### Crystals with the cubic perovskite structure that contain oxygen: lattice parameter a, band gap and density

Using VASP 6.6.1, the lattice parameter a, band gap and density were calculated at the AM05 level for 8 crystals with the cubic perovskite structure that contain oxygen, and the values are summarised in the following table. It should be borne in mind that the mean atomic mass is determined by the formula and not by the calculations.

```
crystal   a (Å)  band gap (eV)  density (g/cm³)  mean atomic mass (u)
SrTaO3   4.0246          0.000            8.064                 63.31
BaSnO3   4.1410          0.674            7.113                 60.81
NaTaO3   3.9502          2.241            6.787                 50.39
BaTiO3   3.9918          1.692            6.088                 46.64
LaAlO3   3.7719          3.467            6.618                 42.78
SrTiO3   3.9043          1.782            5.119                 36.70
KNbO3    3.9895          1.512            4.707                 36.00
CaTiO3   3.8510          1.831            3.953                 27.19
```

The band gap broadly decreases as the lattice parameter a increases across the table. This tendency is not without exceptions. BaSnO3 has a larger lattice parameter a than SrTaO3 (4.1410 Å against 4.0246 Å), yet its band gap is larger (0.674 eV against 0.000 eV). LaAlO3 shows the largest band gap (3.467 eV) and SrTaO3 the smallest (0.000 eV). The band gap diminishes with each step down the group in the series CaTiO3 1.831 eV, SrTiO3 1.782 eV, BaTiO3 1.692 eV, in which all other elements are kept the same.